Table of change in volume per atom, maximum atomic spin moment and maximum gap near the Fermi level for point defects in crystals that contain hafnium

Below are 7 point defects in crystals that contain hafnium. For each one, VASP calculations at the r2SCAN level give the change in volume per atom, maximum atomic spin moment and maximum gap near the Fermi level shown.

```
crystal,crystal structure,defect,change in volume (%),max. spin moment of an atom (μB),max. gap near the Fermi level (eV)
Hf2SiGeO8,I-4,"In-doped, cell of 24 atoms",1.88,0.09,4.66
HfO2,P2_1/c,"Y-doped, cell of 24 atoms",2.83,0.16,4.47
ZrHfGe2O8,P422,"Y-doped, cell of 48 atoms",1.50,0.04,4.14
ThHf2O6,P-31m,16.7% N,2.21,0.55,2.83
HfSiO4,I4_1/amd,"Br-doped, cell of 36 atoms",4.08,0.24,2.64
Hf3Si3N8,C2,"Ga-doped, cell of 28 atoms",2.20,0.20,2.18
BaHfN2,P4/nmm,"Ge-doped, cell of 32 atoms",4.41,0.29,0.45
```

Ge-doped BaHfN2 has the largest change in volume per atom in the table, 4.41 %, and Y-doped ZrHfGe2O8 has the smallest, 1.50 %. In general, a larger maximum atomic spin moment goes with a larger change in volume per atom in this table. ThHf2O6 with 16.7% N does not fit this tendency: its maximum atomic spin moment is larger than that of Br-doped HfSiO4 (0.55 μB against 0.24 μB), yet its change in volume per atom is smaller, 2.21 % against 4.08 %.